# The change in volume per atom and density of states near the Fermi level of point defects in crystals that contain silicon from calculation

The table lists the change in volume per atom and density of states near the Fermi level of 9 point defects in crystals that contain silicon. I calculated all values with PBEsol in VASP.

```
crystal   crystal structure                                           defect  change in volume (%)  DOS within 0.4 eV of the Fermi level (states/eV per atom)
TaNbSi2                Pmm2                                         6.25% Ga                  0.10                                                      0.425
TiMoSi4                F222                        W-doped, cell of 36 atoms                  0.03                                                      0.369
Si                 I4_1/amd                       Bi-doped, cell of 32 atoms                  4.46                                                      0.353
Nb2MoSi6               C222                                         12.5% Ta                 -0.05                                                      0.323
NiPdSi2              Pmc2_1                                           25% Li                 -0.61                                                      0.283
Co2NiSi6              P-3m1                                           25% Al                  6.44                                                      0.248
Pt2MoSi3             Pmc2_1                                         12.5% Pd                 -0.19                                                      0.218
WSi2                 I4/mmm  5.56% Sn, +2% biaxial strain in the (001) plane                  1.16                                                      0.137
Si4PbC5                 R3m                       Ga-doped, cell of 40 atoms                  0.69                                                      0.078
```

The largest change in volume per atom in the table belongs to Co2NiSi6 with 25% Al (6.44 %), the smallest to NiPdSi2 with 25% Li (-0.61 %). I see no clear connection between the density of states near the Fermi level and the change in volume per atom of these crystals. The 3 crystals that contain molybdenum have a mean change in volume per atom of -0.07 %, the others a mean of 2.04 %.